## Crystals with the rock-salt structure compared by lattice parameter a and maximum zone-centre phonon frequency without LO shift

Calculations with CHGNet 0.3.0 in the chgnet package provided the lattice parameter a and maximum zone-centre phonon frequency without LO shift of 8 crystals with the rock-salt structure, which are summarized in the table below. Unlike the other columns, the mean atomic mass is taken from the formula and not from the calculations.

```
crystal  a (Å)  mean atomic mass (u)  max. phonon at Γ, no LO shift (cm⁻¹)
TaSi     5.073                104.52                                 386.2
InSi     5.568                 71.45                                 126.5
ZnS      5.115                 48.72                                  40.9
TiSi     5.049                 37.98                                 455.1
KCl      6.379                 37.27                                 119.0
VN       4.126                 32.47                                 213.2
NaCl     5.696                 29.22                                 108.1
LiCl     5.146                 21.20                                 162.3
```

The maximum zone-centre phonon frequency without LO shift and the lattice parameter a tend to move in opposite directions: a higher maximum zone-centre phonon frequency without LO shift usually comes with a smaller lattice parameter a. Not every pair follows the rule. For InSi the maximum zone-centre phonon frequency without LO shift is 126.5 cm⁻¹ and for ZnS it is 40.9 cm⁻¹, yet the lattice parameter a of InSi (5.568 Å) is larger than that of ZnS (5.115 Å). The largest lattice parameter a in the table belongs to KCl, at 6.379 Å, and the smallest to VN, at 4.126 Å.